# A table of Poisson's ratio and Young's modulus for crystals of 5 elements

For 13 crystals of 5 elements, the Poisson's ratio and Young's modulus were calculated with PBEsol. The calculations were done in VASP 6.6.1. The table shows the results.

```
crystal                 Poisson's ratio  Young's modulus (GPa)
CaMgInAgSe4 (I-4)                0.4108                  24.29
Cs2InAgBr2Cl4 (I4/mmm)           0.3313                  30.86
Al3Ga2InAs3P3 (Cm)               0.2658                 105.24
Al3GaIn2As3P3 (Cm)               0.2746                  97.58
ZnAlCdAgS4 (I-4)                 0.3545                  62.95
BaSr2Al3Ge3H3 (R3)               0.1864                  97.57
ScAlInBP4 (Cm)                   0.3060                  91.35
NaBeAgSnSe4 (I-4)                0.3653                  37.66
Lu2TaNbSi4O16 (P-4m2)            0.2967                 272.51
Sr3Ga3Si2GeH3 (R3)               0.1803                 104.54
YScAlInN4 (P2/m)                 0.2624                 281.70
BaSrCa2Sb2O (Imm2)               0.2436                  61.69
GaAgHg2SeS3 (Cm)                 0.3693                  48.27
```

- Most crystals with a higher Young's modulus show a lower Poisson's ratio. This does not have to hold for every pair.
- Comparing Lu2TaNbSi4O16 and BaSr2Al3Ge3H3 shows an exception. The Young's modulus is higher for Lu2TaNbSi4O16 (272.51 GPa) than for BaSr2Al3Ge3H3 (97.57 GPa). The Poisson's ratio, however, is higher for Lu2TaNbSi4O16 (0.2967) than for BaSr2Al3Ge3H3 (0.1864).
- The mean Poisson's ratio differs between two groups. It is 0.2034 for the 3 crystals that contain strontium. It is 0.3237 for the others.